Properties of crystals that contain magnesium: refractive index at 193 nm, reflectance at 589 nm and band gap

Calculations with mTASK in VASP 6.6.1 supplied the refractive index at 193 nm, reflectance at 589 nm and band gap shown below for 6 crystals that contain magnesium. The calculations start from structures relaxed beforehand with HSE06.

```
crystal         structure  refractive index at 193 nm  reflectance at 589 nm (%)  band gap (eV)
Mg2SiSnAs4            I-4                       2.088                      24.17            2.2
Mg2C3                Pnnm                       1.373                      15.73            2.8
Mg2InAgS4           I-42m                       2.264                      11.57            3.5
Mg4GaInAg2S8         Amm2                       2.300                      11.56            3.7
Mg2GaAgS4           I-42m                       2.220                      11.52            3.9
MgSe          zinc blende                       2.432                       8.63            5.7
```

Arranged by reflectance at 589 nm, the crystals appear in an order that is the complete reverse of their order by band gap. Splitting the table gives a mean reflectance at 589 nm of 11.55 % for the 3 crystals that contain sulfur and of 16.18 % for all others.